**Crystals of two elements, calculated Grüneisen parameter and shear modulus**

Calculated with PBEsol in VASP 6.6.1: Grüneisen parameter and shear modulus for 12 crystals of two elements.

```
crystal,structure,Grüneisen parameter at 300 K,shear modulus (GPa)
TaPt,Pmma,2.3,120.7
Ta3Sb,Pm-3n,1.9,91.8
LuHg,CsCl type,1.8,33.3
LiTl,CsCl type,1.7,18.8
ZrAl3,Cu3Au type,1.7,71.3
VMo3,Fm-3m,1.6,111.7
BeNi,CsCl type,1.5,99.8
Hf2Cu,I4/mmm,1.5,60.8
KBa,CsCl type,1.0,2.4
CdTe,zinc blende,0.6,14.2
BaO,zinc blende,0.4,9.8
MgTe,R3m,0.4,11.4
```

Shear modulus tends to be higher where Grüneisen parameter is larger. One exception: the Grüneisen parameter of LuHg is larger than that of BeNi, 1.8 against 1.5, yet its shear modulus, 33.3 GPa, is lower than 99.8 GPa.